For 15 crystals that contain nitrogen, the effective electron mass, effective hole mass and band gap were calculated with PBE+D3, using CP2K 2026.2. The values are collected below. These values rest on structures relaxed earlier with PBEsol. The column for mean atomic mass is taken from the formula alone. A calculation of this type cannot show that a crystal can be made. Several of the crystals here are so far only on paper.

| crystal | structure | electron mass (mₑ) | hole mass (mₑ) | band gap (eV) | mean atomic mass (u) |
|---|---|---|---|---|---|
| GaN | wurtzite | 0.171 | 0.446 | 1.9 | 41.87 |
| AlGa2N3 | Cmc2_1 | 0.232 | 0.551 | 2.7 | 34.74 |
| ZnSiN2 | R3m | 0.271 | 0.648 | 0.9 | 30.37 |
| Al6GaBN8 | F-43m | 0.424 | 0.657 | 3.2 | 22.16 |
| AlN | wurtzite | 0.303 | 0.667 | 4.1 | 20.49 |
| Al2GaN3 | Cmc2_1 | 0.280 | 0.678 | 3.4 | 27.62 |
| Zn4Si2GeSnN8 | P1 | 0.235 | 0.679 | 2.1 | 38.82 |
| AlGaB2N4 | Cm | 0.699 | 0.686 | 4.0 | 21.79 |
| SiGe5N8 | F-43m | 0.363 | 0.714 | 2.0 | 35.95 |
| Zn2SiGeN4 | Pc | 0.265 | 1.068 | 2.8 | 35.94 |
| Si3Ge3N8 | Pm | 0.428 | 1.171 | 3.5 | 29.59 |
| Cd4Si2GeSnN8 | P1 | 0.187 | 1.260 | 1.1 | 50.58 |
| Mg4Si3GeN8 | P1 | 0.332 | 1.513 | 3.8 | 22.89 |
| Mg2SiGeN4 | Pc | 0.303 | 1.588 | 3.5 | 25.67 |
| Mg4SiGe3N8 | P1 | 0.278 | 1.688 | 3.2 | 28.45 |

The mean atomic mass and the effective electron mass tend to run against each other. A higher mean atomic mass usually comes with a smaller effective electron mass. Compare SiGe5N8 and Mg4SiGe3N8: the mean atomic mass is 35.95 u for SiGe5N8 and 28.45 u for Mg4SiGe3N8, while the effective electron mass is 0.363 mₑ and 0.278 mₑ. So here the higher mean atomic mass goes with the larger effective electron mass.

The mean atomic mass is almost equal for Al6GaBN8 (22.16 u) and AlGaB2N4 (21.79 u), but the effective electron mass is 0.424 mₑ for the first and 0.699 mₑ for the second. The effective electron mass ranges from 0.171 mₑ for GaN up to 0.699 mₑ for AlGaB2N4.